The gap between filled and empty levels and defect formation energy of point defects in crystals that contain scandium, as calculated

The table below gives the gap between filled and empty levels and defect formation energy of 11 point defects in crystals that contain scandium, as calculated with PBEsol in GPAW.

```
crystal	crystal structure	defect	gap between filled and empty levels (eV)	defect formation energy (eV)
ScAl2InO6	R3	Al-on-In antisite, cell of 40 atoms	3.717	-3.1
Y2ScInN4	R3m	Sc-on-Y antisite (site 2 of 2), cell of 32 atoms	0.776	-0.1
YScIn2N4	Pmmm	N interstitial, cell of 33 atoms	0.000	2.0
Sc2AlInN4	Pmm2	In-on-Al antisite, −1.6% biaxial strain in the (001) plane, cell of 32 atoms	1.270	2.7
Sc2InN3	Immm	N vacancy (site 1 of 2), +2.4% biaxial strain in the (001) plane, cell of 29 atoms	0.000	2.7
ScAl2InN4	P2/m	N vacancy (next to 3 Al, 2 In and 1 Sc), cell of 31 atoms	0.000	3.0
ScAlN2	C2/m	N vacancy (next to 4 Al and 2 Sc), cell of 31 atoms	0.000	3.5
YScInN3	P3m1	In-on-Sc antisite, cell of 24 atoms	1.385	4.4
ScNb2InO8	P2	In interstitial, cell of 25 atoms	0.027	5.0
ScAl3In2N6	P31m	In vacancy, cell of 35 atoms	0.449	6.3
ScInO3	P6_3/mmc	O vacancy (3-fold site), cell of 29 atoms	0.156	6.3
```

No clear tendency is found when the defect formation energy is compared with the gap between filled and empty levels in this set. Neutral defects were assumed throughout, with energies referred to exchange of atoms with the pure elements.